Computed density, formation energy and birefringence of crystals of space group R-3m that contain chlorine

Here we gather the calculated density, formation energy and birefringence of 9 crystals of space group R-3m that contain chlorine. Every value was obtained with PBEsol using VASP.

| crystal | density (g/cm³) | formation energy (eV/atom) | birefringence, extraordinary less ordinary index |
|---|---|---|---|
| Na2HCl | 1.87 | -0.99 | -0.036 |
| NaAgCl2 | 3.98 | -1.12 | -0.080 |
| RbICl2 | 3.63 | -1.20 | 0.496 |
| Na2BrCl | 2.80 | -1.75 | -0.006 |
| CaPbCl4 | 4.15 | -1.80 | 0.000 |
| K2BrCl | 2.45 | -1.91 | -0.003 |
| Cs2BrCl | 3.62 | -1.95 | 0.000 |
| Ba2AuClO2 | 5.93 | -2.14 | -0.016 |
| Ba2CuClO2 | 4.63 | -2.19 | -0.091 |

Comparing the birefringence with the density across the table, we find no consistent pattern connecting them. The two ends of the table in birefringence are RbICl2, with 0.496, and Ba2CuClO2, with -0.091, the former having the highest birefringence and the latter the lowest birefringence.